This page collects 11 crystals of space group I-4m2 that contain selenium together with their elastic constant C13 and lattice parameter a, which we calculated with SevenNet-l3i5 using SevenNet.

| crystal | C13 (GPa) | a (Å) |
|---|---|---|
| BeCd2Se2S | 49 | 4.0188 |
| ZnCd2Se2S | 44 | 4.2019 |
| MgZn2Se3 | 44 | 4.1179 |
| ZnCd2Se3 | 42 | 4.2629 |
| Cd2HgSe2S | 42 | 4.3423 |
| MgCd2Se2S | 41 | 4.2869 |
| Zn5Te4Se | 40 | 4.3163 |
| BeHg2Te2Se | 38 | 4.3222 |
| CdHg2Te2Se | 32 | 4.6270 |
| MgHg2Te2Se | 31 | 4.6062 |
| Hg5Te4Se | 31 | 4.6636 |

The lattice parameter a ranges from 4.0188 Å for BeCd2Se2S up to 4.6636 Å for Hg5Te4Se. Sorting the table by elastic constant C13 shows the lattice parameter a mostly falling, so crystals with a higher elastic constant C13 usually have a smaller lattice parameter a. One exception to this is Cd2HgSe2S, which has a higher elastic constant C13 than Zn5Te4Se (42 GPa against 40 GPa), yet its lattice parameter a of 4.3423 Å is larger than the 4.3163 Å of Zn5Te4Se. The 5 crystals that contain mercury have a mean lattice parameter a of 4.5123 Å, while the others average 4.2008 Å.